**Crystals of four elements: calculated effective electron mass, band gap and effective hole mass**

The following table reports calculated effective electron mass, band gap and effective hole mass for 6 crystals of four elements, obtained with PBE+D3 in CP2K 2026.2. The geometries underlying these results were relaxed with LDA in a preceding step.

| crystal | electron mass (mₑ) | band gap (eV) | hole mass (mₑ) |
|---|---|---|---|
| AlGaIn2As4 (Pmm2) | 0.04 | 0.4 | 0.1 |
| Cd6Te3SeS2 (Cm) | 0.08 | 0.6 | 0.2 |
| AlGaIn2P4 (Pmm2) | 0.14 | 1.5 | 0.2 |
| MgZn2CdO4 (Pm) | 0.17 | 0.8 | 0.5 |
| Cd4PbSeS4 (I-4m2) | 0.20 | 1.1 | 1.5 |
| Ge4SN4O (Cm) | 0.30 | 2.8 | 2.1 |

Among the crystals considered, Ge4SN4O has the largest effective electron mass (0.30 mₑ), whereas AlGaIn2As4 has the smallest effective electron mass (0.04 mₑ). A larger effective hole mass is, for most of the crystals, accompanied by a larger effective electron mass. The mean effective electron mass is 0.19 mₑ among the 3 crystals that contain sulfur and 0.12 mₑ among the remaining ones.